For 7 crystals that contain germanium, the longitudinal speed of sound, Young's modulus and volume per atom were calculated in UPET with PET-OMAD-S. The results are tabulated here.

```
crystal,structure,longitudinal speed of sound (km/s),Young's modulus (GPa),volume per atom (Å³)
NbGe2,P6_222,5.83,249.5,15.872
CoGe,P2_13,5.56,213.9,11.893
Zr2SiGe,P2_1/m,5.99,198.5,17.795
ZnBeGeSnP4,I-4,5.81,114.6,19.592
Sc2GeSeS3,Imm2,5.48,98.0,20.602
Si3Ge2Sn,Imm2,5.30,92.3,22.980
Ge2SnS3,Cm,3.87,56.0,21.138
```

For Zr2SiGe the longitudinal speed of sound is 5.99 km/s, the highest longitudinal speed of sound listed. For Ge2SnS3 it is 3.87 km/s, the lowest longitudinal speed of sound listed. In most cases, the Young's modulus is higher where the longitudinal speed of sound is higher. Compare Zr2SiGe and NbGe2: longitudinal speed of sound 5.99 km/s against 5.83 km/s, Young's modulus 198.5 GPa against 249.5 GPa. Despite the higher longitudinal speed of sound, Zr2SiGe has the lower Young's modulus. The mean longitudinal speed of sound is 4.99 km/s among the 3 crystals that contain tin and 5.71 km/s among the others. Although CoGe and Sc2GeSeS3 are close in longitudinal speed of sound (5.56 km/s and 5.48 km/s), the Young's modulus of CoGe is 213.9 GPa and that of Sc2GeSeS3 is 98.0 GPa.